Calculations with PBE+D3(BJ) in CP2K have now been completed for 9 point defects in crystals that contain oxygen, and the table presents the resulting maximum gap near the Fermi level and maximum shift of a host atom.

| crystal | crystal structure | defect | max. gap near the Fermi level (eV) | max. shift of a host atom (Å) |
|---|---|---|---|---|
| In2CdO4 | spinel | H interstitial, cell of 29 atoms | 0.722 | 0.42 |
| Bi2SO2 | P-3m1 | Bi vacancy, cell of 29 atoms | 1.823 | 0.37 |
| SiGe3O8 | C2 | O vacancy (site 3 of 4), cell of 23 atoms | 3.657 | 0.36 |
| SrSnO3 | cubic perovskite | Li interstitial, cell of 41 atoms | 0.802 | 0.36 |
| Cd2P2O7 | C2/m | O vacancy (site 1 of 3), cell of 32 atoms | 2.539 | 0.32 |
| LiHO | – | H vacancy, sheet, cell of 23 atoms | 3.228 | 0.16 |
| MgZn2O3 | P-3m1 | Zn vacancy, +3% biaxial strain in the (0001) plane, cell of 23 atoms | 1.750 | 0.15 |
| RbKSn2O3 | R-3m | Rb vacancy, +1% biaxial strain in the (0001) plane, cell of 27 atoms | 1.316 | 0.15 |
| Si2GeSnO8 | Cmmm | Ge-on-Si antisite, cell of 24 atoms | 2.212 | 0.09 |

For these crystals, maximum gap near the Fermi level and maximum shift of a host atom appear to vary independently of each other. Of the crystals in the table, the H interstitial in In2CdO4 has the largest maximum shift of a host atom, at 0.42 Å, and the Ge-on-Si antisite in Si2GeSnO8 the smallest, at 0.09 Å.